This entry covers 16 crystals that contain scandium. Their band gap and formation energy were calculated with PBE, using SIESTA 5.4.2. The mean atomic mass is not a calculated result. It follows from the formula.

```
crystal              band gap (eV)  formation energy (eV/atom)  mean atomic mass (u)
Sc2InB3N6 (Amm2)              0.00                       -0.24                 26.77
ScNi5 (P6/mmm)                0.00                       -0.28                 56.40
LaSc3Si4Ge4 (C222)            0.00                       -0.40                 56.39
La3ScSi4Ge4 (C222)            0.00                       -0.55                 72.05
ScTaRu2Si2 (Pmn2_1)           0.00                       -0.76                 80.70
ScZrHf2N (Cmcm)               0.00                       -0.80                101.43
YScIn2N4 (Pmmm)               0.00                       -0.93                 52.44
ScTlTe2 (R-3m)                0.17                       -0.96                126.13
ScInN2 (Fd-3m)                1.54                       -0.96                 46.95
Sc2AlP3 (Immm)                0.00                       -1.08                 34.97
ScAlInN3 (Cm)                 1.78                       -1.15                 38.13
YScInN3 (Imm2)                1.15                       -1.27                 48.45
Y2Sc3Al3N8 (Pmm2)             0.50                       -1.61                 31.61
Sc8AlGaN10 (R-3m)             0.24                       -1.84                 29.82
ScZn3GaO6 (R3m)               1.30                       -1.93                 36.98
Sc2O3 (P-3m1)                 3.38                       -3.53                 27.58
```

Of all entries, Sc2InB3N6 shows the highest formation energy (-0.24 eV/atom). The lowest formation energy belongs to Sc2O3 (-3.53 eV/atom). The formation energy tends to fall as the band gap rises. Some crystals do not follow this. ScInN2 and Sc8AlGaN10 do not fit the tendency. The band gap is 1.54 eV for ScInN2 and 0.24 eV for Sc8AlGaN10. The formation energy is -0.96 eV/atom for ScInN2 and -1.84 eV/atom for Sc8AlGaN10, so the formation energy of ScInN2 is higher.

As a rule, PBE underestimates band gaps compared with measurement.